Crystals of space group Fm-3m that contain selenium: minimum optical phonon frequency, lattice parameter a, density and maximum zone-centre phonon frequency without LO shift

For 7 crystals of space group Fm-3m that contain selenium, I computed the minimum optical phonon frequency, lattice parameter a, density and maximum zone-centre phonon frequency without LO shift with UPET at the PET-OMat-S level, and the results are collected in the following table.

```json
[
  {"crystal": "Sr2FeSeO6", "min. optical phonon at Γ (cm⁻¹)": -105.41, "a (Å)": 7.868, "density (g/cm³)": 5.5, "max. phonon at Γ, no LO shift (cm⁻¹)": 653.22},
  {"crystal": "Sr2CrFeSe6", "min. optical phonon at Γ (cm⁻¹)": -119.30, "a (Å)": 9.884, "density (g/cm³)": 5.2, "max. phonon at Γ, no LO shift (cm⁻¹)": 216.19},
  {"crystal": "Sr2FeWSe6", "min. optical phonon at Γ (cm⁻¹)": -86.28, "a (Å)": 10.010, "density (g/cm³)": 5.9, "max. phonon at Γ, no LO shift (cm⁻¹)": 250.00},
  {"crystal": "La2ScAlSe6", "min. optical phonon at Γ (cm⁻¹)": -110.06, "a (Å)": 10.048, "density (g/cm³)": 5.4, "max. phonon at Γ, no LO shift (cm⁻¹)": 334.90},
  {"crystal": "La2MnAlSe6", "min. optical phonon at Γ (cm⁻¹)": -103.24, "a (Å)": 9.848, "density (g/cm³)": 5.8, "max. phonon at Γ, no LO shift (cm⁻¹)": 287.13},
  {"crystal": "La2TiAlSe6", "min. optical phonon at Γ (cm⁻¹)": -104.93, "a (Å)": 9.922, "density (g/cm³)": 5.6, "max. phonon at Γ, no LO shift (cm⁻¹)": 317.37},
  {"crystal": "CrMoSe6", "min. optical phonon at Γ (cm⁻¹)": -181.74, "a (Å)": 9.732, "density (g/cm³)": 4.5, "max. phonon at Γ, no LO shift (cm⁻¹)": 245.38}
]
```

Sorted by minimum optical phonon frequency, the crystals stand in exactly the same order as sorted by density. Sr2FeWSe6 has the highest density in the table, at 5.9 g/cm³, while CrMoSe6 has the lowest, at 4.5 g/cm³.

Negative entries in this table of phonon frequencies denote imaginary frequencies, and they show that the structure is not stable as given.